## Calculated minimum direct gaps for crystals of space group P6_3mc

For this table I ran VASP with mBJ on 12 crystals of space group P6_3mc and took their minimum direct gaps from the output. The crystal structures I started from were relaxed with PBEsol. The column with the mean atomic mass is taken from the formula, not from the calculations.

```
crystal   mean atomic mass (u)  minimum direct gap (eV)
SiGeO4                    27.5                      7.0
MgS                       28.2                      5.1
ZnS                       48.7                      3.9
AlGa2N3                   34.7                      3.6
MgZn2O3                   33.8                      3.2
CdS                       72.2                      2.7
AlGa2P3                   43.2                      2.5
SiSn6O8                   57.9                      2.2
AlGa2As3                  65.2                      1.7
ZrSiC2                    35.8                      1.2
HgS                      116.3                      0.7
TaBC2                     53.9                      0.4
```

SiGeO4 comes out on top in minimum direct gap at 7.0 eV, while TaBC2 sits at the bottom with 0.4 eV. Where the mean atomic mass is higher, the minimum direct gap is mostly smaller. An exception I noticed is CdS: its mean atomic mass of 72.2 u is above the 35.8 u of ZrSiC2, but its minimum direct gap, 2.7 eV, is larger than the 1.2 eV I get for ZrSiC2. For the series ZnS 3.9 eV, CdS 2.7 eV, HgS 0.7 eV, the minimum direct gap decreases at each step down the group. Among the 3 crystals that contain oxygen, the mean minimum direct gap is 4.1 eV, compared with 2.4 eV for the remaining ones.